This table covers 8 crystals of the CdI2 type. For each one it gives the lattice parameter c, mean nearest-neighbour distance and minimum optical phonon frequency. We calculated these with PET-OMAD-S, using UPET 0.3.1.

```
crystal	c (Å)	mean nearest-neighbour distance (Å)	min. optical phonon at Γ (cm⁻¹)
Ag2Au	7.0433	2.85	59.0
PtRu2	6.6506	2.61	83.4
LiCu2	6.3452	2.54	86.0
In2Au	6.3030	2.82	68.8
SnTe2	5.6892	3.02	106.1
CaSi2	4.7773	2.58	186.5
V2B	4.5018	2.09	254.9
Ta2Mo	2.8502	2.75	124.7
```

The minimum optical phonon frequency is highest for V2B, at 254.9 cm⁻¹. It is lowest for Ag2Au, at 59.0 cm⁻¹. The lattice parameter c and the minimum optical phonon frequency tend to move in opposite directions. A crystal with a larger lattice parameter c usually has a lower minimum optical phonon frequency. Compare PtRu2 with In2Au. The lattice parameter c is larger for PtRu2 (6.6506 Å) than for In2Au (6.3030 Å). But the minimum optical phonon frequency of PtRu2 (83.4 cm⁻¹) is higher than that of In2Au (68.8 cm⁻¹).